The table below lists the lattice parameter a and minimum optical phonon frequency of 6 crystals of space group R3m that contain carbon. All values were calculated with rev-vdW-DF2 in CP2K.

<table>
<tr><th>crystal</th><th>a (Å)</th><th>min. optical phonon at Γ (cm⁻¹)</th></tr>
<tr><td>AuCSN</td><td>4.0630</td><td>-83.9</td></tr>
<tr><td>TiSiC2</td><td>3.1862</td><td>169.8</td></tr>
<tr><td>Ge3C</td><td>3.6883</td><td>79.3</td></tr>
<tr><td>Al2TeC</td><td>3.6672</td><td>110.3</td></tr>
<tr><td>LiCSN</td><td>4.1246</td><td>94.6</td></tr>
<tr><td>HfTiC2</td><td>3.4534</td><td>121.3</td></tr>
</table>

In most pairs of crystals, the one with the larger lattice parameter a has the lower minimum optical phonon frequency. LiCSN and AuCSN go against this tendency: LiCSN has the larger lattice parameter a (4.1246 Å against 4.0630 Å), yet its minimum optical phonon frequency is higher, 94.6 cm⁻¹ against -83.9 cm⁻¹. In the lattice parameter a column, the top value is found for LiCSN and the bottom value for TiSiC2, 4.1246 Å and 3.1862 Å respectively. Some entries in the phonon table may be negative. These denote imaginary frequencies, and their presence shows that the structure, as set up here, is not stable.